## Crystals of space group C2/c that contain fluorine: calculated maximum atomic spin moments

The following table summarises calculated maximum atomic spin moments for 8 crystals of space group C2/c that contain fluorine, obtained with r2SCAN in VASP. The crystal structures used here had been relaxed beforehand with PBE+U. The column for the mean atomic mass requires no calculation, as its values are determined by the chemical formula alone.

| crystal | mean atomic mass (u) | max. spin moment of an atom (μB) |
|---|---|---|
| Li3Fe2F7 | 22 | 3.7 |
| LiCo2F7 | 26 | 3.2 |
| NaCaCoF6 | 26 | 3.2 |
| Cr2SO4F2 | 26 | 3.7 |
| CaVF5 | 27 | 1.9 |
| KVCoF6 | 29 | 2.8 |
| BaCrCoF7 | 38 | 2.9 |
| Cs2V2O5F2 | 44 | 0.0 |

Averaged over the 3 crystals that contain vanadium, the maximum atomic spin moment is 1.6 μB, compared with 3.3 μB for the others. In these crystals, a larger maximum atomic spin moment generally goes along with a lower mean atomic mass. A counterexample is provided by BaCrCoF7, whose maximum atomic spin moment of 2.9 μB is larger than the 1.9 μB of CaVF5, while its mean atomic mass of 38 u is higher than that of CaVF5, which is 27 u.